## Worked example: degree of spin polarisation near the Fermi level and maximum atomic spin moment of crystals of space group Fm-3m

The degree of spin polarisation near the Fermi level and maximum atomic spin moment of 9 crystals of space group Fm-3m appear in the table that follows. They come from calculations with r2SCAN, carried out in the unnamed code. It should be borne in mind that the atomic positions and cell shapes come from a prior relaxation with PBEsol. The mean atomic mass is simply worked out from the formula, and so stands apart from the calculated values.

```
crystal    degree of spin polarisation (%)  max. spin moment of an atom (μB)  mean atomic mass (u)
Y2TiCoO6                                85                             0.804                 38.06
Lu2TiCoO6                               88                             0.835                 55.27
Pr2TiZnO6                              100                             1.978                 49.11
Pr2TiNiO6                              100                             2.032                 48.44
Pr2TiCdO6                               98                             2.045                 53.81
Pr2TiCoO6                              100                             2.186                 48.46
Pr2TiMnO6                               77                             2.236                 48.06
La2TiCoO6                              100                             2.537                 48.06
Gd2TiCoO6                               13                             6.877                 51.73
```

No clear tendency links the maximum atomic spin moments to the degrees of spin polarisation near the Fermi level of these crystals.